Computed outward shift of the neighbours and defect formation energy of point defects in crystals that contain hafnium

Scope: 14 point defects in crystals that contain hafnium. Quantities: outward shift of the neighbours and defect formation energy. All were calculated with MACE-MPA-0 in MACE 0.3.16.

```json
[
  {"crystal": "Hf2Ta3C5", "crystal structure": "R-3m", "defect": "Ta-on-Hf antisite, cell of 30 atoms", "mean outward shift of neighbours (Å)": -0.03, "defect formation energy (eV)": 0.9},
  {"crystal": "ZrHfTiGeO8", "crystal structure": "I-4", "defect": "O vacancy (next to 1 Ge), cell of 23 atoms", "mean outward shift of neighbours (Å)": -0.30, "defect formation energy (eV)": 4.0},
  {"crystal": "HfSi2", "crystal structure": "Cmcm", "defect": "Si vacancy (next to 6 Hf and 2 Si), cell of 29 atoms", "mean outward shift of neighbours (Å)": -0.03, "defect formation energy (eV)": 0.1},
  {"crystal": "Hf2N2O", "crystal structure": "I4/mmm", "defect": "Hf vacancy, cell of 24 atoms", "mean outward shift of neighbours (Å)": 0.22, "defect formation energy (eV)": 9.2},
  {"crystal": "ZrHfAl2Ni2", "crystal structure": "P-62m", "defect": "Zr vacancy, cell of 35 atoms", "mean outward shift of neighbours (Å)": -0.05, "defect formation energy (eV)": 3.4},
  {"crystal": "ZrHf2TiO8", "crystal structure": "I-4", "defect": "Hf-on-Ti antisite, cell of 48 atoms", "mean outward shift of neighbours (Å)": 0.12, "defect formation energy (eV)": -1.2},
  {"crystal": "Hf2CuSb3", "crystal structure": "P-4m2", "defect": "Hf vacancy, cell of 23 atoms", "mean outward shift of neighbours (Å)": -0.02, "defect formation energy (eV)": 2.3},
  {"crystal": "Hf2TiC2N", "crystal structure": "I4mm", "defect": "C vacancy (next to 5 Hf and 1 Ti), cell of 29 atoms", "mean outward shift of neighbours (Å)": 0.08, "defect formation energy (eV)": 1.8},
  {"crystal": "HfV2", "crystal structure": "cubic Laves", "defect": "Hf-on-V antisite, cell of 24 atoms", "mean outward shift of neighbours (Å)": 0.15, "defect formation energy (eV)": 0.4},
  {"crystal": "Ba3Zr2HfO9", "crystal structure": "Cmmm", "defect": "O vacancy (site 1 of 4), cell of 29 atoms", "mean outward shift of neighbours (Å)": 0.08, "defect formation energy (eV)": 6.4},
  {"crystal": "Zr3HfO8", "crystal structure": "Amm2", "defect": "Hf-on-Zr antisite (site 2 of 2), cell of 24 atoms", "mean outward shift of neighbours (Å)": -0.03, "defect formation energy (eV)": -0.6},
  {"crystal": "HfMnBe24", "crystal structure": "C2/m", "defect": "Be vacancy (site 3 of 10), cell of 25 atoms", "mean outward shift of neighbours (Å)": 0.01, "defect formation energy (eV)": 1.2},
  {"crystal": "Zr2Hf2N3", "crystal structure": "R3m", "defect": "Zr vacancy (3-fold site), −0.8% biaxial strain in the (0001) plane, cell of 27 atoms", "mean outward shift of neighbours (Å)": 0.03, "defect formation energy (eV)": 3.1},
  {"crystal": "Hf4C3N", "crystal structure": "Pm-3m", "defect": "N vacancy, cell of 31 atoms", "mean outward shift of neighbours (Å)": 0.07, "defect formation energy (eV)": 4.3}
]
```

The defect formation energy ranges from −1.2 eV for the Hf-on-Ti antisite in ZrHf2TiO8 to 9.2 eV for the Hf vacancy in Hf2N2O. No clear link between the defect formation energy and the outward shift of the neighbours appears in these results. Grouped by whether they contain nitrogen: mean defect formation energy is 4.6 eV for the 4 that do and 1.7 eV for those that do not.

Defects are taken as neutral, and atoms are exchanged with the pure elements in the energies given.